Calculated mean nearest-neighbour distance, linear thermal expansion coefficient at 300 K and entropy at 298 K for crystals that contain strontium

Using UPET and the PET-OMAD-S method, we computed the mean nearest-neighbour distance, linear thermal expansion coefficient at 300 K and entropy at 298 K for 16 crystals that contain strontium, and the table gathers them in one place. Calculations of this kind do not show whether all of these crystals can actually be made, and some of them exist only on paper.

```
crystal,structure,mean nearest-neighbour distance (Å),linear thermal expansion at 300 K (×10⁻⁶/K),entropy at 298 K (J/(K·mol of atoms))
Ba3Sr,Fm-3m,4.180,9,63.0
BaSr2Hg3,P-3m1,3.387,25,56.1
Sr2TeS,P4/mmm,3.160,19,42.2
Sr4Se3S,Pm-3m,3.071,16,39.6
Sr3SnO,Pm-3m,2.756,18,39.5
SrBrF,P4/nmm,2.724,24,36.6
SrCd2P2,P-3m1,2.709,13,36.7
SrCd2Si2,I4/mmm,2.699,23,38.1
SrCaBrN,P2/m,2.652,18,33.2
SrHCl,P4/nmm,2.650,22,26.1
SrCuP,P6_3/mmc,2.614,10,33.4
BaSrF4,P4/mmm,2.548,20,30.5
SrFe2P2,I4/mmm,2.373,11,24.9
Sr3Ga3SiGe2H3,R3,2.108,19,28.4
SrIn2H2,P-3m1,2.080,13,30.9
BaSrMo2O8,I-4,1.921,14,24.4
```

No crystal here exceeds Ba3Sr in entropy at 298 K, which reaches 63.0 J/(K·mol of atoms), and none falls below BaSrMo2O8, at 24.4 J/(K·mol of atoms). As a rule of thumb, the mean nearest-neighbour distance follows the entropy at 298 K here. A crystal whose entropy at 298 K is higher mostly has a mean nearest-neighbour distance that is larger.

The tendency does not hold everywhere. Compared with SrHCl, SrIn2H2 has a higher entropy at 298 K (30.9 J/(K·mol of atoms) against 26.1 J/(K·mol of atoms)) but a smaller mean nearest-neighbour distance (2.080 Å against 2.650 Å). If we separate the 3 crystals that contain hydrogen from the rest, the mean entropy at 298 K comes to 28.5 J/(K·mol of atoms) for that group and 38.3 J/(K·mol of atoms) for the others.